For 10 crystals that contain phosphorus, the band gap, Debye temperature and estimated Vickers hardness were calculated with PBEsol, using Quantum ESPRESSO, and are given in the following table. The mean atomic mass given in the table is not a result of the calculations but follows directly from the chemical formula.

```
crystal,structure,band gap (eV),elastic Debye temperature (K),mean atomic mass (u),estimated Vickers hardness (GPa)
InB3P4,P-43m,0.000,614.43,34,12.05
AlGaPN,P3m1,0.000,490.71,35,7.78
Al3B2As3P2,R3m,0.429,486.64,39,8.04
In3BP4,P-43m,0.451,353.37,60,6.15
GaIn3P4,Amm2,0.541,318.73,67,5.39
Al3BAs2P2,P3m1,0.592,472.82,38,7.22
AlBSbP,P3m1,0.599,465.51,48,8.87
Al3As2P,P3m1,1.253,420.66,44,6.29
Al4As3P,R3m,1.260,409.96,45,6.20
Al3InP4,I-42m,1.562,440.80,40,6.36
```

The highest Debye temperature in the table belongs to InB3P4, with 614.43 K, and the lowest to GaIn3P4, with 318.73 K. Crystals with a higher Debye temperature tend to have a lower mean atomic mass. Of AlBSbP and Al3As2P, it is AlBSbP that has the higher Debye temperature (465.51 K, against 420.66 K for Al3As2P). Its mean atomic mass, however, is higher: 48 u against 44 u.